For 9 crystals that contain selenium, we compute the longitudinal speed of sound, Debye temperature and mean nearest-neighbour distance with PET-OMAD-S, using UPET, and collect the results in the table below.

| crystal | structure | longitudinal speed of sound (km/s) | elastic Debye temperature (K) | mean nearest-neighbour distance (Å) |
|---|---|---|---|---|
| SnPb3Se4 | Pm-3m | 3.138 | 183 | 3.0346 |
| Cd2HgSe3 | P3m1 | 3.284 | 163 | 2.6379 |
| BaZrSe3 | Pnma | 3.736 | 235 | 2.7627 |
| Li3BiSe4 | Cmmm | 3.750 | 251 | 2.7318 |
| Zn3CdTeSe3 | R3m | 3.950 | 233 | 2.5018 |
| Mg5TeSe4 | Imm2 | 4.205 | 215 | 2.5895 |
| Zn4TeSe2S | Cm | 4.317 | 270 | 2.4001 |
| GaCuSeS | P-4 | 4.761 | 304 | 2.3122 |
| Mg3ZnSe4 | R-3m | 4.939 | 343 | 2.6902 |

Crystals with a higher Debye temperature tend to have a higher longitudinal speed of sound as well. The trend breaks for BaZrSe3 and Mg5TeSe4. Although the Debye temperature of BaZrSe3 is higher (235 K, compared with 215 K for Mg5TeSe4), the longitudinal speed of sound of BaZrSe3 is lower (3.736 km/s, compared with 4.205 km/s). At 343 K, the Debye temperature of Mg3ZnSe4 is the highest Debye temperature in the table. The lowest Debye temperature belongs to Cd2HgSe3, with 163 K. Taking the 3 crystals that contain zinc as one group, we obtain a mean Debye temperature of 282 K. The other crystals give 225 K.